Calculated gap between filled and empty levels and maximum atomic spin moment of point defects in crystals that contain germanium

For each of the 8 point defects in crystals that contain germanium below, the gap between filled and empty levels and maximum atomic spin moment were calculated with revTPSS, using VASP. The crystal structures were relaxed beforehand with PBEsol.

```
crystal    crystal structure                                               defect  gap between filled and empty levels (eV)  max. spin moment of an atom (μB)
Si2GeO6                   C2                         Ge vacancy, cell of 35 atoms                                      0.38                             0.742
SiGeO4               P-42_1m                                              12.5% N                                      0.69                             0.558
Zr2HfGeO8                I-4                            N-doped, cell of 24 atoms                                      1.39                             0.509
Li4GeO4                 Cmcm                           Sb-doped, cell of 36 atoms                                      0.37                             0.200
SiGeN2O                   Cm  N vacancy (next to 1 Ge and 2 Si), cell of 29 atoms                                      0.84                             0.165
K2GeF6                 P-3m1                           Al-doped, cell of 54 atoms                                      0.00                             0.140
ZrHfGe2O8                I-4                            P-doped, cell of 24 atoms                                      0.13                             0.123
SiGe4SnN8               C2/m                           Ga-doped, cell of 28 atoms                                      0.00                             0.102
```

Where the maximum atomic spin moment is larger, the gap between filled and empty levels is usually larger too, although the relation is not strict. The tendency does not hold for the Ge vacancy in Si2GeO6 and N-doped Zr2HfGeO8. Although the Ge vacancy in Si2GeO6 has a larger maximum atomic spin moment (0.742 μB, against 0.509 μB for N-doped Zr2HfGeO8), its gap between filled and empty levels of 0.38 eV is smaller than the 1.39 eV of N-doped Zr2HfGeO8.